Computed maximum zone-centre phonon frequency without LO shift and bulk modulus for crystals that contain ruthenium

Below are 10 crystals that contain ruthenium. The columns give their maximum zone-centre phonon frequency without LO shift and bulk modulus. These values come from PET-MAD-S 1.6+D3(BJ) calculations in UPET 0.3.1. Unlike the other values, the mean atomic mass is not computed. It comes from the formula alone.

```
crystal	max. phonon at Γ, no LO shift (cm⁻¹)	mean atomic mass (u)	bulk modulus (GPa)
RuP2 (Pnnm)	473.18	54	148.5
Al4RuOs (C2/m)	464.99	67	169.9
RuAsP (Pmn2_1)	438.56	69	151.7
Ru4Si3Ge (R3)	408.41	70	166.3
GaRu2P (P2_1)	454.49	76	165.5
Ru2SiGe (P2_1)	403.06	76	157.4
Ru4Ge3C (R3)	633.25	79	189.7
Ru4SiGe3 (R3)	395.51	81	159.0
RuAs2 (Pnnm)	312.82	84	147.4
TaRuAs (half-Heusler)	253.33	119	199.8
```

Of all crystals here, TaRuAs has the highest bulk modulus. Its value is 199.8 GPa. The lowest bulk modulus is that of RuAs2, at 147.4 GPa. The bulk modulus does not follow the mean atomic mass in any clear way here.